Computed Young's modulus, Poisson's ratio, lattice parameter c and longitudinal speed of sound for a set of crystals of space group R3c that contain oxygen

This table shows the Young's modulus, Poisson's ratio, lattice parameter c and longitudinal speed of sound of 10 crystals of space group R3c that contain oxygen. None of the values is measured: all were calculated in MACE 0.3.16 with MACE-MPA-0.

| crystal | Young's modulus (GPa) | Poisson's ratio | c (Å) | longitudinal speed of sound (km/s) |
|---|---|---|---|---|
| CuSnO3 | 104.83 | 0.3955 | 14.2207 | 5.722 |
| ZrMnO3 | 154.53 | 0.3411 | 14.7858 | 6.955 |
| HfCoO3 | 177.18 | 0.3201 | 14.6135 | 5.643 |
| ScFeO3 | 182.07 | 0.3128 | 14.1505 | 7.636 |
| GaInO3 | 187.43 | 0.3077 | 14.0335 | 6.180 |
| ScInO3 | 186.66 | 0.3077 | 14.6317 | 6.857 |
| LiNbO3 | 112.08 | 0.3018 | 14.2041 | 5.877 |
| AlFeO3 | 230.58 | 0.2950 | 13.4344 | 8.249 |
| MnGeO3 | 190.51 | 0.2891 | 13.2866 | 6.723 |
| ZnSiO3 | 317.96 | 0.2637 | 12.5365 | 8.535 |

The Young's modulus and the Poisson's ratio tend to move in opposite directions: where the Young's modulus is higher, the Poisson's ratio is mostly lower. ScFeO3 and LiNbO3 are one example that goes against this tendency. ScFeO3 has the higher Young's modulus (182.07 GPa against 112.08 GPa), but its Poisson's ratio is higher: 0.3128 against 0.3018.